Minimum direct gaps of crystals that contain oxygen

For 6 crystals that contain oxygen, the minimum direct gaps were calculated with vdW-DF2. The calculations were run in VASP, and the results are collected in the table. All structures had been relaxed beforehand, with HSE06. Mean atomic masses are taken from the formulas and are not results of the calculations.

| crystal | mean atomic mass (u) | minimum direct gap (eV) |
|---|---|---|
| CaNiO2 (Cmcm) | 32.7 | 0.84 |
| CaMoO4 (I4_1/a) | 33.3 | 3.59 |
| Y2ZnNiO6 (R-3) | 39.8 | 1.53 |
| SrNiO2 (Cmcm) | 44.6 | 0.64 |
| BaNiO2 (Cmcm) | 57.0 | 0.66 |
| NiPbO2 (Cmcm) | 74.5 | 0.63 |

Minimum direct gap and mean atomic mass tend to run in opposite directions: where the minimum direct gap is larger, the mean atomic mass is mostly lower. This does not hold for every pair. CaMoO4 has a larger minimum direct gap than CaNiO2 (3.59 eV against 0.84 eV), but a higher mean atomic mass (33.3 u against 32.7 u). The largest minimum direct gap in the table is found for CaMoO4 (3.59 eV), the smallest for NiPbO2 (0.63 eV).